**Calculated mean nearest-neighbour distance, band gap and effective electron mass of crystals of four elements**

The mean nearest-neighbour distance, band gap and effective electron mass of 12 crystals of four elements were computed with optB88-vdW. SIESTA was used for all runs, and the table shows the results. Some of these crystals exist only on paper. The calculations do not show whether all of them can be made.

| crystal | structure | mean nearest-neighbour distance (Å) | band gap (eV) | electron mass (mₑ) |
|---|---|---|---|---|
| MgZn2Se2S | I-4m2 | 2.440 | 1.970 | 0.153 |
| TaSbN2O | Fmmm | 2.092 | 0.306 | 0.207 |
| YScAlN3 | P3m1 | 2.234 | 0.421 | 0.297 |
| CaMgCd2Cl8 | P2/m | 2.631 | 3.740 | 0.454 |
| K3NaS2O8 | P-3m1 | 1.821 | 5.415 | 0.503 |
| Rb2KNaS6 | Cm | 2.557 | 1.175 | 0.584 |
| SrTi2PbO6 | P4/mmm | 2.134 | 1.861 | 0.636 |
| Ba2HfTiO6 | P4mm | 2.156 | 2.402 | 0.663 |
| La2ScInO6 | R3 | 2.165 | 4.018 | 0.750 |
| Sc2Te2ICl | P3m1 | 2.831 | 1.041 | 0.925 |
| Mg2ScCuS4 | I-42m | 2.404 | 2.072 | 1.116 |
| Y2TiPbO6 | R32 | 2.052 | 1.419 | 2.315 |

Across these crystals, the effective electron mass says little about the band gap.